This table holds minimum direct gap and ionisation energy for 9 films that contain oxygen. The values come from BLYP calculations run in SIESTA. These calculations start from structures that had already been relaxed with PBEsol.

| crystal | crystal structure | film | minimum direct gap (eV) | ionisation energy (eV) |
|---|---|---|---|---|
| NbGaO4(100) | I-4m2 | 3.8 Å | 4.0 | 7.618 |
| Ga2O3(0001) | R-3c | 6.7 Å | 3.2 | 6.950 |
| HfO2(110) | I4_1/amd | 5.6 Å | 4.0 | 6.361 |
| TiO2(001) | I4_1/amd | 12.0 Å | 1.8 | 5.676 |
| Ag2O(111) | Pn-3m | 5.4 Å | 0.8 | 5.123 |
| ZrTiPb2O6(010) | Amm2 | 16.0 Å | 2.5 | 5.096 |
| GaCuO2(100) | Pna2_1 | 13.3 Å | 0.4 | 4.872 |
| Ti2O3(10-11) | R-3c | 4.2 Å | 0.3 | 3.163 |
| TaNO(010) | P2_1/c | 10.1 Å | 0.7 | 2.819 |

The highest ionisation energy in the table belongs to NbGaO4(100), at 7.618 eV. At the other end is TaNO(010), with 2.819 eV. Crystals with a larger minimum direct gap mostly have a higher ionisation energy as well. The tendency does not hold for HfO2(110) and Ga2O3(0001). The minimum direct gap of HfO2(110) is larger, at 4.0 eV against 3.2 eV, but its ionisation energy is lower: 6.361 eV against 6.950 eV. A mean ionisation energy of 6.480 eV holds for the 3 crystals that contain gallium, compared with 4.706 eV for the others.